The table below lists the electron affinity, ionisation energy and minimum direct gap of 6 films with (0001) faces, all calculated with revTPSS in VASP 6.6.1. The crystal structures used here had been relaxed beforehand with another method, PBE.

| crystal | crystal structure | film | electron affinity (eV) | ionisation energy (eV) | minimum direct gap (eV) |
|---|---|---|---|---|---|
| YIn3O6(0001) | – | 10 Å, Y at the surface | 1.728 | 3.632 | 2.076 |
| Rh2O3(0001) | R-3c | 7.0 Å | 4.391 | 4.841 | 0.500 |
| In2O3(0001) | – | 10 Å, In at the surface | 4.971 | 6.388 | 1.417 |
| Si5Se2O8(0001) | – | 9 Å, Se at the surface | 3.926 | 6.564 | 2.638 |
| Ga2O3(0001) | R-3c | 9.1 Å | 4.144 | 6.875 | 2.795 |
| SiO2(0001) | – | 9 Å, O at the surface | 4.591 | 8.440 | 3.887 |

Broadly speaking, the crystals with a larger minimum direct gap are also those with a higher ionisation energy, though the link is a tendency rather than a rule. YIn3O6(0001) and Rh2O3(0001) go against this tendency. YIn3O6(0001) has the larger minimum direct gap (2.076 eV against 0.500 eV), yet its ionisation energy is lower: 3.632 eV against 4.841 eV. The minimum direct gap ranges from 0.500 eV for Rh2O3(0001) up to 3.887 eV for SiO2(0001).